### Computed lattice parameter b and volume per atom for crystals of space group Cmm2 that contain sulfur

We calculated the lattice parameter b and volume per atom of 9 crystals of space group Cmm2 that contain sulfur with PET-OMAD-S, running the calculations in UPET 0.3.1. The table gathers the results.

| crystal | b (Å) | volume per atom (Å³) |
|---|---|---|
| Cs4SnTe2S2 | 10.64 | 42.8 |
| Li3NbTe2S2 | 9.42 | 30.5 |
| NbAg3Te2S2 | 9.05 | 28.5 |
| Na2Cd3Se2S2 | 8.85 | 26.0 |
| NbAu3Se2S2 | 8.57 | 26.3 |
| Zn3CdTe2S2 | 8.29 | 24.7 |
| Mg3CdSe2S2 | 8.25 | 24.8 |
| TiVW2S8 | 8.16 | 17.9 |
| Zn6Cd2Te2SeS5 | 8.05 | 23.0 |

Scanning the volume per atom column, you will find the largest value for Cs4SnTe2S2, at 42.8 Å³, and the smallest for TiVW2S8, at 17.9 Å³. A crystal with a larger volume per atom will, more often than not, also have a larger lattice parameter b. The trend breaks for NbAu3Se2S2 and Na2Cd3Se2S2: NbAu3Se2S2 has a larger volume per atom (26.3 Å³, against 26.0 Å³ for Na2Cd3Se2S2), but the lattice parameter b of NbAu3Se2S2 is smaller, at 8.57 Å against 8.85 Å.